Computed densities of states near the Fermi level of crystals of space group P3m1

The table below lists the densities of states near the Fermi level of 9 crystals of space group P3m1, calculated with LDA in CP2K 2026.2. Before these calculations, the structures had been relaxed with PBEsol. The mean atomic mass needs no calculation of this kind, since it follows from the formula of each crystal.

| crystal | mean atomic mass (u) | DOS within 0.2 eV of the Fermi level (states/eV per atom) |
|---|---|---|
| HgSnN2 | 87 | 0.25 |
| GeSn3C2 | 75 | 0.24 |
| AlInSbN | 69 | 0.24 |
| Si2GeC | 35 | 0.18 |
| MoSi3C4 | 29 | 0.25 |
| Si5GeC4 | 26 | 0.18 |
| B4SbN3 | 26 | 0.12 |
| B4AsN3 | 20 | 0.20 |
| B4PN3 | 15 | 0.07 |

No uniform trend of the density of states near the Fermi level accompanies the steps down the group in B4PN3 0.07 states/eV per atom, B4AsN3 0.20 states/eV per atom, B4SbN3 0.12 states/eV per atom. On the whole, the mean atomic mass tends to be higher where the density of states near the Fermi level is higher. Compare MoSi3C4 and GeSn3C2: the density of states near the Fermi level is higher for MoSi3C4 (0.25 states/eV per atom, against 0.24 states/eV per atom), but the mean atomic mass is lower (29 u, against 75 u). The 3 crystals that contain boron have a mean density of states near the Fermi level of 0.13 states/eV per atom, the others one of 0.22 states/eV per atom.